### Maximum zone-centre phonon frequency without LO shift and density of crystals of space group P3m1

For 10 crystals of space group P3m1, the maximum zone-centre phonon frequency without LO shift and density were calculated at the SevenNet-0 level in SevenNet. The results are tabulated below.

| crystal | max. phonon at Γ, no LO shift (cm⁻¹) | density (g/cm³) |
|---|---|---|
| MgNiCu | 314.67 | 5.9 |
| ZrHfTiO6 | 615.36 | 7.2 |
| CoNiCu | 224.77 | 8.9 |
| La2LuAlO6 | 730.38 | 6.8 |
| Zr3Ni2RuSi3 | 315.58 | 6.1 |
| ScAl4GaN6 | 795.09 | 3.7 |
| Li6AlIn5 | 273.76 | 4.5 |
| Ge11C | 537.30 | 5.3 |
| Zn3SeS2 | 289.65 | 4.4 |
| Zn3GeO4 | 521.09 | 5.2 |

The upper end of the density range was 8.9 g/cm³, for CoNiCu. The lower end was 3.7 g/cm³, for ScAl4GaN6. Sorting the entries by maximum zone-centre phonon frequency without LO shift did not bring any order into the density.